For 9 crystals that contain indium, PBE calculations in VASP 6.6.1 yield the formation energy and effective hole mass shown in the table.

| crystal | structure | formation energy (eV/atom) | hole mass (mₑ) |
|---|---|---|---|
| Al3Ga2InSb6 | C2 | -0.150 | 0.06 |
| Al3In2As5 | R3m | -0.363 | 0.12 |
| Ga3In2P5 | Cm | -0.327 | 0.17 |
| ScGa3In4N8 | Pm | -0.274 | 0.28 |
| Al8In2Sb5P5 | Cm | -0.284 | 0.32 |
| GaInB2N4 | P-42m | -0.161 | 0.48 |
| Sc2InBN4 | P2/m | -0.813 | 0.61 |
| ScGaInN3 | P2_1/m | -0.484 | 0.63 |
| YAl2InO6 | R3 | -2.664 | 1.65 |

The formation energy ranges from -2.664 eV/atom for YAl2InO6 up to -0.150 eV/atom for Al3Ga2InSb6. In general, where the formation energy is higher, the effective hole mass is smaller. GaInB2N4 and Al3In2As5 go the other way. GaInB2N4 has the higher formation energy, -0.161 eV/atom against -0.363 eV/atom, and still its effective hole mass is larger, 0.48 mₑ against 0.12 mₑ. Splitting the table, the 5 crystals that contain gallium give a mean formation energy of -0.279 eV/atom, the remaining ones -1.031 eV/atom.